Calculated band gap, density of states near the Fermi level and surface energy of films with (100) faces that contain oxygen

The table brings together 13 films with (100) faces that contain oxygen and their band gap, density of states near the Fermi level and surface energy, every figure the result of a calculation with PBE, run in Quantum ESPRESSO 7.5.

<table>
<tr><th>crystal</th><th>crystal structure</th><th>film</th><th>band gap (eV)</th><th>DOS within 0.2 eV of the Fermi level (states/eV per atom)</th><th>surface energy (J/m²)</th></tr>
<tr><td>NbMnO4(100)</td><td>I-4m2</td><td>5.9 Å</td><td>0.00</td><td>0.14</td><td>0.5</td></tr>
<tr><td>TiNbO4(100)</td><td>I-4m2</td><td>7.8 Å</td><td>0.00</td><td>0.22</td><td>0.5</td></tr>
<tr><td>La2CuO4(100)</td><td>I4/mmm</td><td>4.0 Å</td><td>0.00</td><td>0.23</td><td>0.9</td></tr>
<tr><td>Sr2TiNbO6(100)</td><td>I4/m</td><td>11.3 Å</td><td>0.00</td><td>0.27</td><td>1.1</td></tr>
<tr><td>MnO2(100)</td><td>rutile</td><td>6.7 Å</td><td>0.00</td><td>0.33</td><td>0.9</td></tr>
<tr><td>Sr2CuBr2O2(100)</td><td>I4/mmm</td><td>8.0 Å</td><td>0.00</td><td>0.37</td><td>0.7</td></tr>
<tr><td>NbO2(100)</td><td>C2/m</td><td>12.4 Å</td><td>0.00</td><td>0.41</td><td>1.2</td></tr>
<tr><td>VO2(100)</td><td>P4_2/mnm</td><td>4.6 Å</td><td>0.00</td><td>0.42</td><td>0.6</td></tr>
<tr><td>CrO2(100)</td><td>P4_2/mnm</td><td>6.7 Å</td><td>0.00</td><td>0.43</td><td>0.9</td></tr>
<tr><td>Ti4O5(100)</td><td>I4/m</td><td>13.3 Å</td><td>0.00</td><td>0.45</td><td>1.2</td></tr>
<tr><td>IrWO4(100)</td><td>Cmmm</td><td>6.6 Å</td><td>0.00</td><td>0.55</td><td>1.4</td></tr>
<tr><td>RuWO4(100)</td><td>Cmmm</td><td>6.8 Å</td><td>0.00</td><td>0.67</td><td>1.1</td></tr>
<tr><td>RhIrO4(100)</td><td>Cmmm</td><td>6.4 Å</td><td>0.00</td><td>0.87</td><td>1.6</td></tr>
</table>

The density of states near the Fermi level and the surface energy move together for most of these crystals, a higher density of states near the Fermi level generally coming with a higher surface energy. One pair that breaks the pattern is VO2(100) and Sr2TiNbO6(100). Although VO2(100) has a higher density of states near the Fermi level (0.42 states/eV per atom, compared with 0.27 states/eV per atom for Sr2TiNbO6(100)), its surface energy is lower (0.6 J/m², compared with 1.1 J/m²).